# Computed elastic constant C44, density, Poisson's ratio and elastic constant C11 for crystals that contain hafnium

Listed below are elastic constant C44, density, Poisson's ratio and elastic constant C11 of 6 crystals that contain hafnium. Every value was calculated with MACE-MPA-0+D3(BJ) using MACE.

| crystal | C44 (GPa) | density (g/cm³) | Poisson's ratio | C11 (GPa) |
|---|---|---|---|---|
| Zr2HfSiO8 (I-4) | 4.9 | 6.60 | 0.43 | 330.57 |
| Hf2SeS3 (P3m1) | 8.6 | 6.60 | 0.24 | 141.06 |
| HfSeS (P3m1) | 10.0 | 7.05 | 0.22 | 132.43 |
| HfSe2 (CdI2 type) | 13.3 | 7.79 | 0.17 | 113.75 |
| HfMnIrGe (F-43m) | 78.1 | 13.76 | 0.42 | 200.71 |
| HfZnCdGeO6 (R3) | 85.0 | 7.79 | 0.29 | 343.70 |

The elastic constant C44 and the density tend to rise together: a crystal whose elastic constant C44 is higher usually has a higher density. Against the trend, the density of HfZnCdGeO6 (7.79 g/cm³) is lower than that of HfMnIrGe (13.76 g/cm³), even though the elastic constant C44 of HfZnCdGeO6 is higher, 85.0 GPa against 78.1 GPa.